The following mean nearest-neighbour distance and formation energy of 18 crystals that contain aluminium were calculated with VASP at the HSE06 level.

```
crystal        structure  mean nearest-neighbour distance (Å)  formation energy (eV/atom)
AlGaRu              Fdd2                                 2.56                     -0.7411
Sr2TaAlO6         P4/mmm                                 2.10                     -3.1617
ScAlIn2N4           Cmmm                                 2.18                     -0.6077
LaYAl2O6           P-3m1                                 1.94                     -3.3138
AlGa2Ag3S6          P31m                                 2.42                     -0.5800
Al5InSb6            P3m1                                 2.69                     -0.2579
AlCuO2              R-3m                                 1.88                     -2.2272
Nb6AlIn             Pm-3                                 2.59                     -0.1529
Al8Ga2Sb5AsP4         C2                                 2.48                     -0.3987
Al3InO4             Amm2                                 1.93                     -2.2201
Al2O3               R-3c                                 1.85                     -3.1969
LaScAl2O6          P-3m1                                 1.93                     -3.2665
AlCuS2              R-3m                                 2.22                     -0.8638
AlIn6Sb7              R3                                 2.78                     -0.2346
AlInTe2           I4/mcm                                 2.82                     -0.4787
Al4CN2O            I-42m                                 1.91                     -1.4334
Al4SeCN2           I-42m                                 1.99                     -0.8309
Mg2AlAgS4           Aem2                                 2.33                     -1.1992
```

Crystals with a higher formation energy mostly have a larger mean nearest-neighbour distance as well, though not without exception. The tendency does not hold for AlCuO2 and LaYAl2O6. With a higher formation energy (-2.2272 eV/atom against -3.3138 eV/atom), AlCuO2 still has a smaller mean nearest-neighbour distance (1.88 Å against 1.94 Å). Averaged over the 7 crystals that contain oxygen, the formation energy is -2.6885 eV/atom, compared with -0.5769 eV/atom for the rest.